This table gathers the Young's modulus and minimum optical phonon frequency of 12 crystals that contain tin, all computed at the MACE-MPA-0 level with MACE.

\begin{tabular}{lrr}
\hline
crystal & Young's modulus (GPa) & min. optical phonon at Γ (cm⁻¹) \\
\hline
SnPTe3 (P2\_1/c) & 23.0 & 23.53 \\
Ge3Sn5C4 (P3m1) & 33.7 & 15.26 \\
CoRu2Sn (Heusler) & 198.5 & 125.23 \\
Hf2NiPtSn2 (R3m) & 162.1 & 82.30 \\
Sr3Ru2SnO9 (P4/mmm) & 180.3 & 52.86 \\
ZrSiSn2O8 (C2/m) & 253.8 & 72.15 \\
Ba2SrSn3O9 (Cmmm) & 205.8 & 45.63 \\
LiAu2Sn2Pb (R3m) & 36.3 & 30.87 \\
Ni3AuSn4 (C2/m) & 98.7 & 61.44 \\
Hf2SiSnO8 (Cmm2) & 271.8 & 99.75 \\
NaSrSn2O6 (Cmmm) & 148.2 & -36.96 \\
CoPdSn2 (Pnnm) & 86.3 & 33.19 \\
\hline
\end{tabular}

As a rule, though not without exceptions, the Young's modulus rises with the minimum optical phonon frequency. The trend fails for Hf2NiPtSn2 against Ba2SrSn3O9: Hf2NiPtSn2 leads in minimum optical phonon frequency (82.30 cm⁻¹ against 45.63 cm⁻¹), but its Young's modulus is lower (162.1 GPa against 205.8 GPa).

The phonon frequencies in the table follow the usual convention, in which an imaginary frequency is written as a negative number. Any such value signals that the structure cannot remain stable in this form.